This table covers 7 crystals that contain carbon. For each, it gives the density, volume per atom, formation energy and minimum direct gap, calculated with PBEsol in GPAW.

| crystal | density (g/cm³) | volume per atom (Å³) | formation energy (eV/atom) | minimum direct gap (eV) |
|---|---|---|---|---|
| CaMgC2O6 (R-3) | 2.878 | 10.639 | −2.2338 | 5.48 |
| CO2 (P6_222) | 3.020 | 8.066 | −0.7223 | 6.38 |
| Na4SiCS6 (C2) | 2.088 | 21.497 | −0.7004 | 1.68 |
| RbC2N3 (Pbcm) | 2.382 | 17.602 | −0.0853 | 4.60 |
| Si3C3N8 (Pm) | 3.321 | 8.297 | −0.0603 | 2.37 |
| K2PtC2 (P-3m1) | 4.261 | 23.172 | −0.0327 | 0.95 |
| SiSnC2 (P-4m2) | 5.503 | 12.885 | 0.3421 | 2.00 |

Formation energy and density mostly rise together. A higher formation energy usually comes with a higher density. Compare Na4SiCS6 with CaMgC2O6. The formation energy of Na4SiCS6 is higher, at −0.7004 eV/atom against −2.2338 eV/atom. But its density is lower, at 2.088 g/cm³ against 2.878 g/cm³. Another exception involves RbC2N3 and CO2. RbC2N3 has the higher formation energy, with −0.0853 eV/atom compared with −0.7223 eV/atom for CO2. Even so, its density of 2.382 g/cm³ is lower than the 3.020 g/cm³ of CO2. The formation energy is highest for SiSnC2, at 0.3421 eV/atom, and lowest for CaMgC2O6, at −2.2338 eV/atom.